# Elastic constant C33, mean nearest-neighbour distance and Poisson's ratio of crystals that contain platinum

For each of 9 crystals that contain platinum, the table gives elastic constant C33, mean nearest-neighbour distance and Poisson's ratio. These are EAM results obtained with LAMMPS.

```json
[
  {"crystal": "CoNi2Pt12", "structure": "I4/m", "C33 (GPa)": 349, "mean nearest-neighbour distance (Å)": 2.681, "Poisson's ratio": 0.3776},
  {"crystal": "Fe2Co7Pt", "structure": "P3m1", "C33 (GPa)": 320, "mean nearest-neighbour distance (Å)": 2.498, "Poisson's ratio": 0.3643},
  {"crystal": "Fe3PdPt3", "structure": "R3", "C33 (GPa)": 346, "mean nearest-neighbour distance (Å)": 2.574, "Poisson's ratio": 0.3867},
  {"crystal": "CoNiPt", "structure": "I4mm", "C33 (GPa)": 198, "mean nearest-neighbour distance (Å)": 2.498, "Poisson's ratio": 0.3665},
  {"crystal": "Co3PdPt2", "structure": "P3m1", "C33 (GPa)": 320, "mean nearest-neighbour distance (Å)": 2.578, "Poisson's ratio": 0.3581},
  {"crystal": "Fe8Co7Pt", "structure": "P4/mmm", "C33 (GPa)": 230, "mean nearest-neighbour distance (Å)": 2.452, "Poisson's ratio": 0.3381},
  {"crystal": "Ta8Pt", "structure": "I4/mmm", "C33 (GPa)": 249, "mean nearest-neighbour distance (Å)": 2.845, "Poisson's ratio": 0.3501},
  {"crystal": "Al6NiCuPt2", "structure": "P3m1", "C33 (GPa)": 139, "mean nearest-neighbour distance (Å)": 2.545, "Poisson's ratio": 0.4355},
  {"crystal": "AlCoPt2", "structure": "R3m", "C33 (GPa)": 271, "mean nearest-neighbour distance (Å)": 2.654, "Poisson's ratio": 0.3619}
]
```

Al6NiCuPt2 has the highest Poisson's ratio in the table (0.4355), Fe8Co7Pt the lowest (0.3381). In this table, Poisson's ratio does not follow elastic constant C33 in any clear way. Crystals that contain nickel (3 of them) average 0.3932 in Poisson's ratio. The remaining crystals average 0.3599.